Table of maximum zone-centre phonon frequency without LO shift and mean nearest-neighbour distance for crystals of four elements

We calculate the maximum zone-centre phonon frequency without LO shift and mean nearest-neighbour distance of 17 crystals of four elements with MACE-MPA-0 in MACE 0.3.16, and the table below gives the results.

```
crystal,"max. phonon at Γ, no LO shift (cm⁻¹)",mean nearest-neighbour distance (Å)
NaP2HO6 (R32),1201.3,1.72
RuWMoO8 (Cm),841.2,1.88
ZrSnPb2O6 (Fm-3m),757.2,2.24
La2CoSnO6 (Fm-3m),726.8,2.17
CaSn2PbO6 (Pmm2),716.3,2.13
Zn3CuSbO6 (R-3c),710.2,2.01
BaCaSn2O6 (Imm2),690.3,2.18
BaCaV2O6 (P-6m2),670.6,2.13
NbV2WO8 (Pmmm),651.2,2.00
InSnBrO3 (Pmmm),603.4,2.15
InB3Sb2P2 (Pm),564.4,2.09
BeCd5Se3S3 (P3m1),529.9,2.50
Hf2CoPd3Si4 (C222),491.5,2.44
CoNiSiGe (P2_1/m),358.7,2.30
Zr3HfSi3Ge (Pm),351.6,2.61
ZrPtSi2Ge2 (C2),238.5,2.64
Cu4TeSeS2 (P-6m2),186.3,2.52
```

Sorting the rows by mean nearest-neighbour distance shows that the maximum zone-centre phonon frequency without LO shift mostly drops along the way, so a larger mean nearest-neighbour distance tends to mean a lower maximum zone-centre phonon frequency without LO shift. ZrSnPb2O6 and NbV2WO8 go against this tendency: ZrSnPb2O6 has the larger mean nearest-neighbour distance (2.24 Å against 2.00 Å), yet its maximum zone-centre phonon frequency without LO shift is higher, 757.2 cm⁻¹ against 651.2 cm⁻¹. ZrPtSi2Ge2 has the largest mean nearest-neighbour distance in the table, 2.64 Å, and NaP2HO6 has the smallest mean nearest-neighbour distance, 1.72 Å.